### Crystals of space group Cm: calculated shear modulus and minimum optical phonon frequency

We begin with a table of 11 crystals of space group Cm. It shows the shear modulus and minimum optical phonon frequency of each crystal, calculated in UPET 0.3.1 with PET-OMat-S.

```
crystal    shear modulus (GPa)  min. optical phonon at Γ (cm⁻¹)
Co2Ni                       96                            150.5
TaNbP4                      89                            139.2
YScAl4N6                    83                            174.6
Fe2NiPdB2                   75                             93.0
YGa5N6                      71                             94.3
TaNb3C2N2                   66                            126.8
AlB5P2N4                    65                            139.1
Fe3CoPt3                    61                             77.8
Si8Ge5C3                    56                             54.6
Ni2SiGe                     55                             92.7
Al5GaSbP5                   41                             59.7
```

Among these crystals, the minimum optical phonon frequency is highest for YScAl4N6 and lowest for Si8Ge5C3, with values of 174.6 cm⁻¹ and 54.6 cm⁻¹ respectively. There is a general tendency for the minimum optical phonon frequency to be higher where the shear modulus is higher. The trend does not hold for Fe2NiPdB2 and AlB5P2N4. Although the shear modulus of Fe2NiPdB2 is higher (75 GPa compared with 65 GPa), its minimum optical phonon frequency of 93.0 cm⁻¹ is lower than the 139.1 cm⁻¹ of AlB5P2N4. Averaged over the 4 crystals that contain nitrogen, the minimum optical phonon frequency comes to 133.7 cm⁻¹, compared with 95.4 cm⁻¹ for the others.

Whether all of these crystals can be made is a question that calculations of this kind do not answer. Some of them exist only on paper.